We calculated band gaps for 7 crystals of space group P4/mmm that contain oxygen with PBE, running CP2K 2026.2. The values follow. The crystal structures were relaxed beforehand with r2SCAN. Unlike the other columns, mean atomic mass is taken from the formula, not calculated.

| crystal | mean atomic mass (u) | band gap (eV) |
|---|---|---|
| KLaHf2O6 | 63.1 | 3.432 |
| KLaZr2O6 | 45.6 | 2.960 |
| HfAl2PbO6 | 53.6 | 2.142 |
| KLaTi2O6 | 37.0 | 1.782 |
| La2HfPbO6 | 76.0 | 0.000 |
| La2SnPbO6 | 70.0 | 0.000 |
| SrZrTi2O6 | 37.1 | 0.000 |

The table shows no clear tendency connecting band gap with mean atomic mass. Averaged over the 3 crystals that contain potassium, the band gap is 2.725 eV, against 0.535 eV for the rest. The band gap rises at every step of KLaTi2O6 1.782 eV, KLaZr2O6 2.960 eV, KLaHf2O6 3.432 eV, where a single element is replaced by the next one down its group.

Band gaps calculated with PBE are usually smaller than measured ones. These calculations do not show whether all of these crystals can be made, and some exist only on paper.